**Volumes per atom of crystals of three elements**

For 13 crystals of three elements I computed the volumes per atom with WC. The calculations were carried out in SIESTA, and the table summarizes the results. The mean atomic mass follows from the formula and does not depend on the calculations.

| crystal | structure | volume per atom (Å³) | mean atomic mass (u) |
|---|---|---|---|
| Na4MgCu | I422 | 27.532 | 30 |
| InCu3O2 | R-3m | 15.434 | 56 |
| Ag2AuPd3 | Amm2 | 15.779 | 122 |
| ScVSi2 | Pmn2_1 | 15.170 | 38 |
| Na6BiP | P-6m2 | 27.320 | 47 |
| Nb2WMo | Pmm2 | 16.540 | 116 |
| Zr2HfN3 | P2/m | 11.767 | 67 |
| Zn2SeS | P-4m2 | 21.346 | 60 |
| Zn3MoN4 | Pm | 12.372 | 44 |
| LaCo2Ge2 | I4/mmm | 16.685 | 80 |
| NiPdSi4 | R-3m | 14.728 | 46 |
| MgCdSe2 | P-4m2 | 27.514 | 74 |
| ZrHfN2 | C2/m | 11.720 | 74 |

In this set, the volume per atom is largest for Na4MgCu and smallest for ZrHfN2, at 27.532 Å³ and 11.720 Å³ respectively. I see no systematic connection between the mean atomic mass and the volume per atom in these data.